Calculated density, shear modulus and mean nearest-neighbour distance of crystals of space group Cmmm

The table below lists the density, shear modulus and mean nearest-neighbour distance of 10 crystals of space group Cmmm, as calculated with SevenNet-0 in SevenNet. The mean atomic mass is not a result of the calculations but follows directly from the chemical formula.

\begin{tabular}{lrrrr}
\hline
crystal & mean atomic mass (u) & density (g/cm³) & shear modulus (GPa) & mean nearest-neighbour distance (Å) \\
\hline
Fe7PdPt8 & 129 & 15.225 & 53 & 2.6664 \\
Fe2Ni9Pt & 70 & 10.191 & 58 & 2.4635 \\
RbTa2O5 & 66 & 8.327 & 85 & 2.1247 \\
TaNbO4 & 56 & 7.703 & 69 & 2.0251 \\
CdSn2Pb3Te6 & 145 & 7.159 & 18 & 3.1422 \\
ScTaO4 & 48 & 6.552 & 81 & 2.0149 \\
La3TiAl2O9 & 44 & 6.351 & 75 & 2.0522 \\
NbRuO4 & 43 & 6.160 & 59 & 2.0245 \\
La4TeSO4 & 78 & 6.066 & 19 & 2.5992 \\
Te2SO9 & 36 & 4.436 & 98 & 1.7979 \\
\hline
\end{tabular}

On the whole, a larger mean nearest-neighbour distance is accompanied by a lower shear modulus, though some exceptions occur. If RbTa2O5 is compared with NbRuO4, the tendency is seen to be reversed. The mean nearest-neighbour distance of RbTa2O5 (2.1247 Å) is larger than that of NbRuO4 (2.0245 Å), whereas its shear modulus (85 GPa) is higher than that of NbRuO4 (59 GPa). If the crystals that contain oxygen are taken separately, 7 in number, their mean shear modulus is found to be 69 GPa, compared with 43 GPa for the remainder. The shear modulus ranges from 18 GPa for CdSn2Pb3Te6 to 98 GPa for Te2SO9.